Crystals that contain molybdenum: calculated minimum direct gap and effective hole mass

We compute the minimum direct gap and effective hole mass of 7 crystals that contain molybdenum with r2SCAN, using the unnamed code, and collect the results in the table below. All calculations use structures that we first relax with rVV10. Unlike the other columns, the mean atomic mass is not a calculated result. It follows from the formula alone.

| crystal | minimum direct gap (eV) | mean atomic mass (u) | hole mass (mₑ) |
|---|---|---|---|
| WMo3O12 (Pm) | 2.625 | 41 | 1.7 |
| CrMoO6 (P2_1/m) | 1.898 | 30 | 2.1 |
| Mo4Te3Se4S (Pm) | 0.860 | 93 | 1.1 |
| W3MoSe8 (Imm2) | 1.327 | 107 | 0.9 |
| WMoTe3S (C2/m) | 1.057 | 116 | 1.4 |
| WMoO6 (Pmc2_1) | 2.670 | 47 | 1.7 |
| Mo2SeS3 (P3m1) | 1.216 | 61 | 0.8 |

A higher mean atomic mass mostly goes with a smaller minimum direct gap in this set. One exception is WMoO6: its mean atomic mass is higher than that of CrMoO6 (47 u against 30 u), yet its minimum direct gap is larger (2.670 eV against 1.898 eV).

WMoO6 has the largest minimum direct gap in the table (2.670 eV), and Mo4Te3Se4S has the smallest minimum direct gap (0.860 eV). For the 3 entries that contain oxygen, the average minimum direct gap comes to 2.398 eV, while the remaining entries average 1.115 eV.